# Table of maximum atomic spin moment and maximum gap near the Fermi level for point defects in crystals that contain oxygen

Calculations with revPBE in GPAW 26.7.0 gave maximum atomic spin moment and maximum gap near the Fermi level for 8 point defects in crystals that contain oxygen, as tabulated below. Geometries come from an earlier relaxation with PBE.

```json
[
  {"crystal": "Li3PO4", "crystal structure": "Pmn2_1", "defect": "Si-doped, cell of 32 atoms", "max. spin moment of an atom (μB)": 0.1, "max. gap near the Fermi level (eV)": 5.935},
  {"crystal": "KBe2BO3F2", "crystal structure": "R32", "defect": "Be vacancy, cell of 35 atoms", "max. spin moment of an atom (μB)": 0.3, "max. gap near the Fermi level (eV)": 5.852},
  {"crystal": "LuScSi2O7", "crystal structure": "C2", "defect": "F-doped, cell of 33 atoms", "max. spin moment of an atom (μB)": 0.3, "max. gap near the Fermi level (eV)": 4.724},
  {"crystal": "SiO2", "crystal structure": "C2", "defect": "P-doped, cell of 24 atoms", "max. spin moment of an atom (μB)": 0.3, "max. gap near the Fermi level (eV)": 2.911},
  {"crystal": "Ba3ZrSnO7", "crystal structure": "I4mm", "defect": "Ba vacancy (site 1 of 3), cell of 23 atoms", "max. spin moment of an atom (μB)": 0.2, "max. gap near the Fermi level (eV)": 2.721},
  {"crystal": "Hf2SiGeO8", "crystal structure": "I-4", "defect": "Nb-doped, cell of 24 atoms", "max. spin moment of an atom (μB)": 0.8, "max. gap near the Fermi level (eV)": 2.442},
  {"crystal": "PbTiO3", "crystal structure": "Cmm2", "defect": "25% In, +1% biaxial strain in the (110) plane", "max. spin moment of an atom (μB)": 0.3, "max. gap near the Fermi level (eV)": 0.720},
  {"crystal": "Ti3NiO6", "crystal structure": "R3", "defect": "Co-doped, cell of 40 atoms", "max. spin moment of an atom (μB)": 2.1, "max. gap near the Fermi level (eV)": 0.422}
]
```

At the top of the maximum gap near the Fermi level range is Si-doped Li3PO4 with 5.935 eV. At the bottom is Co-doped Ti3NiO6 with 0.422 eV. Maximum atomic spin moment and maximum gap near the Fermi level tend to move in opposite directions: where maximum atomic spin moment is larger, maximum gap near the Fermi level is usually smaller. The Be vacancy in KBe2BO3F2 and the Ba vacancy in Ba3ZrSnO7 run against this tendency. The Be vacancy in KBe2BO3F2 has the larger maximum atomic spin moment, 0.3 μB against 0.2 μB, yet its maximum gap near the Fermi level is larger: 5.852 eV against 2.721 eV.